Calculated mean nearest-neighbour distance and surface energy of films that contain titanium

Listed are 15 films that contain titanium with their mean nearest-neighbour distance and surface energy, as calculated with PBE in VASP 6.6.1.

| crystal | crystal structure | film | mean nearest-neighbour distance (Å) | surface energy (J/m²) |
|---|---|---|---|---|
| ZrTiC2(11-20) | R-3m | 6.4 Å | 2.0662 | 3.1 |
| HfTiN2(001) | Pmmn | 12.5 Å | 2.1378 | 2.8 |
| TiCoSi(100) | Pnma | 9.2 Å | 2.3408 | 2.6 |
| Ti6CN5(100) | C2/m | 13.6 Å | 2.0753 | 2.5 |
| TiBeCo2(110) | Heusler | 5.9 Å | 2.3537 | 2.5 |
| TiMo(001) | P2_1/m | 20.2 Å | 2.6079 | 2.2 |
| Ti3Co2Mo(110) | Fmm2 | 4.3 Å | 2.3418 | 2.1 |
| TiNi(100) | Cmcm | 11.2 Å | 2.4960 | 2.1 |
| Ti3VCN(100) | Imm2 | 4.1 Å | 2.0417 | 2.0 |
| TiCu(110) | P4/nmm | 8.8 Å | 2.5621 | 1.8 |
| TiPtGe(110) | half-Heusler | 4.2 Å | 2.4806 | 1.7 |
| TiTa2C3(010) | Immm | 8.9 Å | 2.1317 | 1.5 |
| TiTaS2(100) | Imm2 | 8.2 Å | 2.4541 | 1.5 |
| TiNbSi2(010) | Immm | 9.1 Å | 2.5890 | 1.3 |
| TiIrO4(010) | Cmmm | 13.0 Å | 1.9545 | 0.8 |

The highest surface energy, 3.1 J/m², belongs to ZrTiC2(11-20), the lowest, 0.8 J/m², to TiIrO4(010). Across the table, surface energy does not follow mean nearest-neighbour distance in any evident way. The mean nearest-neighbour distance of ZrTiC2(11-20) (2.0662 Å) is close to that of Ti3VCN(100) (2.0417 Å), while the surface energy is 3.1 J/m² and 2.0 J/m² respectively.